Here we collect 12 crystals of space group P3m1 that contain nitrogen. For each one the table gives the Drude plasma energy and lattice parameter c, calculated with r2SCAN using VASP 6.6.1.

<table>
<tr><th>crystal</th><th>Drude plasma energy (eV)</th><th>c (Å)</th></tr>
<tr><td>HfTiCN</td><td>4.313</td><td>5.3232</td></tr>
<tr><td>NbAlN2</td><td>3.181</td><td>5.5873</td></tr>
<tr><td>AlWCN</td><td>3.017</td><td>5.6441</td></tr>
<tr><td>AlMoN2</td><td>3.591</td><td>5.7362</td></tr>
<tr><td>AlWN2</td><td>3.399</td><td>5.7758</td></tr>
<tr><td>HfWCN</td><td>3.637</td><td>5.7829</td></tr>
<tr><td>TaWN2</td><td>3.992</td><td>6.1724</td></tr>
<tr><td>ZrHfRuN3</td><td>4.713</td><td>7.1822</td></tr>
<tr><td>Ti2VCN2</td><td>5.083</td><td>7.2905</td></tr>
<tr><td>Hf2VCN2</td><td>4.168</td><td>7.5136</td></tr>
<tr><td>ZrMo2CN2</td><td>4.898</td><td>7.8074</td></tr>
<tr><td>ZrHf2CN2</td><td>6.535</td><td>7.9333</td></tr>
</table>

- On the whole, a higher Drude plasma energy goes with a larger lattice parameter c in this table. Expect some exceptions.
- The tendency does not hold for HfTiCN and AlWN2. The Drude plasma energy of HfTiCN is 4.313 eV and that of AlWN2 is 3.399 eV, but the lattice parameter c of HfTiCN (5.3232 Å) is smaller than that of AlWN2 (5.7758 Å).
- Averaged over the 3 crystals that contain zirconium, the Drude plasma energy is 5.382 eV, compared with 3.820 eV for the rest.